# Results for films with (11-20) faces: ionisation energy and minimum direct gap

Listed here are the ionisation energy and minimum direct gap of 7 films with (11-20) faces, as obtained from PBE+D3(BJ) calculations run in SIESTA 5.4.2. Structural relaxation was done beforehand, with PBE.

| crystal | crystal structure | film | ionisation energy (eV) | minimum direct gap (eV) |
|---|---|---|---|---|
| LiInTe2(11-20) | P3m1 | 4.6 Å | 5.7 | 2.2 |
| ZnS(11-20) | R3m | 7.7 Å | 6.1 | 2.9 |
| MgHgTeSe(11-20) | R3m | 6.7 Å | 5.2 | 1.7 |
| Zn2SeS(11-20) | P3m1 | 3.9 Å | 6.3 | 3.4 |
| AlIn4As3P2(11-20) | R3m | 8.5 Å | 5.0 | 1.3 |
| Mg2ZnCdO4(11-20) | R3m | 6.2 Å | 5.1 | 1.2 |
| AlGa2B2P5(11-20) | R3m | 7.2 Å | 5.3 | 1.1 |

As a rule, the ionisation energy is higher where the minimum direct gap is larger, though the rule is not strict. Compare AlIn4As3P2(11-20) with AlGa2B2P5(11-20). The minimum direct gap of AlIn4As3P2(11-20) is larger (1.3 eV against 1.1 eV), while its ionisation energy is lower (5.0 eV against 5.3 eV), contrary to the tendency.